### Elastic constant C13, elastic constant C44 and Young's modulus of crystals that contain platinum

Listed below are 16 crystals that contain platinum with their elastic constant C13, elastic constant C44 and Young's modulus, as obtained from MACE-MPA-0 calculations in MACE.

| crystal | structure | C13 (GPa) | C44 (GPa) | Young's modulus (GPa) |
|---|---|---|---|---|
| BaCdPt | P-6m2 | 25.6 | 21.19 | 34 |
| Pt2SeO | P4/mmm | 111.6 | 3.13 | 42 |
| Ni6Pt2Si3Ge | P3m1 | 133.1 | 33.58 | 64 |
| LaGa2FePt | I-4m2 | 72.1 | 30.11 | 76 |
| GdPtSn2 | P4/mmm | 65.9 | 41.83 | 83 |
| CoCuPt | P6_3/mmc | 76.0 | 14.87 | 90 |
| TiAl3Pt2 | P-3m1 | 91.0 | 47.49 | 101 |
| Mg2ZnPt3 | R-3m | 83.0 | 36.29 | 131 |
| Fe2NiPt | R3m | 108.7 | 43.50 | 134 |
| Fe6AuPt | P4/mmm | 144.1 | 89.69 | 145 |
| LaFePtSi2 | I-4m2 | 80.0 | 76.34 | 171 |
| Fe2Co3Pt3 | R3m | 115.9 | 47.18 | 179 |
| Fe4Co3Pt | P4/mmm | 194.0 | 123.87 | 198 |
| AlCuPt6 | P4/mmm | 189.1 | 107.52 | 203 |
| Fe5Co4Pt | P4/mmm | 190.1 | 127.82 | 216 |
| MnFeNi9Pt | P4mm | 159.4 | 126.56 | 250 |

The highest Young's modulus in the table is found for MnFeNi9Pt (250 GPa), the lowest for BaCdPt (34 GPa). The Young's modulus and the elastic constant C44 largely increase together: the higher the elastic constant C44, the higher the Young's modulus in most cases.

Against this tendency, the Young's modulus of Ni6Pt2Si3Ge (64 GPa) is lower than that of CoCuPt (90 GPa), even though the elastic constant C44 of Ni6Pt2Si3Ge (33.58 GPa) is higher than that of CoCuPt (14.87 GPa). Another exception is given by TiAl3Pt2 and Fe2NiPt. Although the elastic constant C44 of TiAl3Pt2 is higher than that of Fe2NiPt (47.49 GPa against 43.50 GPa), the Young's modulus of TiAl3Pt2 is lower (101 GPa against 134 GPa). Averaged over the 8 crystals that contain iron, the Young's modulus is 171 GPa. For the other crystals the average is 94 GPa.